### Calculated density and volume per atom for crystals that contain hafnium

Listed below are the density and volume per atom of 6 crystals that contain hafnium. The values were calculated with GPAW at the LDA level. Unlike the other quantities, the mean atomic mass is fixed by the chemical formula and requires no calculation.

```
crystal            density (g/cm³)  volume per atom (Å³)  mean atomic mass (u)
HfTe2 (CdI2 type)              8.7                  27.6                   145
HfN (rock salt)               14.4                  11.1                    96
HfC (rock salt)               13.2                  12.0                    95
HfS2 (CdI2 type)               6.5                  20.8                    81
HfO2 (fluorite)               11.2                  10.4                    70
HfB2 (P6/mmm)                 11.6                   9.5                    67
```

The largest volume per atom is found for HfTe2 (27.6 Å³), the smallest for HfB2 (9.5 Å³). A larger volume per atom is generally accompanied by a higher mean atomic mass, although the trend is not strict. One counterexample is found in HfS2, whose volume per atom is larger than that of HfN (20.8 Å³ against 11.1 Å³) while its mean atomic mass is lower (81 u against 96 u).